## Single layers compared by density of states near the Fermi level and work function

Here we compare 9 single layers. For each one the table gives the density of states near the Fermi level and work function. The values come from PW91 calculations in GPAW 26.7.0. The geometries are those relaxed with PBE, not with the method used for the values.

| crystal | DOS within 0.2 eV of the Fermi level (states/eV per atom) | work function (eV) |
|---|---|---|
| TiReS4 | 0.29 | 5.9 |
| ReMoS4 | 0.56 | 4.5 |
| ScNb2InSe4S4 | 0.19 | 5.6 |
| TaWS4 | 0.39 | 5.9 |
| ReWS4 | 0.54 | 4.3 |
| LuNbSe4 | 0.16 | 5.7 |
| Hf2VSe6 | 0.53 | 5.6 |
| TaWSe4 | 0.51 | 5.3 |
| ZrSnTe4 | 0.35 | 5.3 |

As a rule, a larger work function comes with a lower density of states near the Fermi level. The rule is a tendency, not a law. An exception is TaWS4 against ScNb2InSe4S4. Its work function is larger (5.9 eV against 5.6 eV), yet its density of states near the Fermi level is higher (0.39 states/eV per atom against 0.19 states/eV per atom). The mean density of states near the Fermi level is 0.48 states/eV per atom for the 3 crystals that contain tungsten and 0.35 states/eV per atom for all others. The density of states near the Fermi level of ReMoS4 is 0.56 states/eV per atom. This is the highest value here. The lowest value belongs to LuNbSe4, at 0.16 states/eV per atom.